This table holds calculated ionisation energy, band gap and electron affinity for 12 films with (11-20) faces. The method was PBE, and the program SIESTA 5.4.2. The structures used were those relaxed previously with PBEsol, a separate method.

| crystal | crystal structure | film | ionisation energy (eV) | band gap (eV) | electron affinity (eV) |
|---|---|---|---|---|---|
| Pb5Te4Se(11-20) | R-3m | 9.0 Å | 4.62 | 0.934 | 3.7 |
| Si3Ge(11-20) | R3m | 5.8 Å, H-capped | 4.78 | 1.513 | 3.3 |
| CsVBr3(11-20) | P6_3/mmc | 7.5 Å | 2.98 | 0.636 | 2.3 |
| Si2Ge3Sn(11-20) | P3m1 | 4.1 Å, H-capped | 4.91 | 2.140 | 2.8 |
| AlIn4As2P3(11-20) | R3m | 4.2 Å | 5.31 | 1.858 | 3.5 |
| AlH3(11-20) | R-3c | 11.0 Å | 6.51 | 2.015 | 4.5 |
| Ga3As2P(11-20) | P3m1 | 5.9 Å | 5.01 | 0.277 | 4.7 |
| Hg2AsI(11-20) | R3m | 4.5 Å | 5.41 | 2.473 | 2.9 |
| GaAlAs2(11-20) | R3m | 8.0 Å | 5.10 | 1.101 | 4.0 |
| ScTlSe2(11-20) | R-3m | 5.8 Å | 4.15 | 0.550 | 3.6 |
| Sc2O3(11-20) | R-3 | 8.1 Å | 6.20 | 3.671 | 2.5 |
| GaInAs2(11-20) | P3m1 | 4.1 Å | 5.29 | 1.798 | 3.5 |

The highest ionisation energy in the table is that of AlH3(11-20), at 6.51 eV, and the lowest is that of CsVBr3(11-20), at 2.98 eV. A higher ionisation energy mostly goes together with a larger band gap in this table.

Ga3As2P(11-20) and Pb5Te4Se(11-20) do not follow the tendency. The ionisation energy is 5.01 eV for Ga3As2P(11-20) and 4.62 eV for Pb5Te4Se(11-20), so higher for Ga3As2P(11-20), while the band gap of Ga3As2P(11-20) (0.277 eV) is smaller than that of Pb5Te4Se(11-20) (0.934 eV). The mean ionisation energy is 5.64 eV among the 3 crystals that contain aluminium and 4.82 eV among the remainder.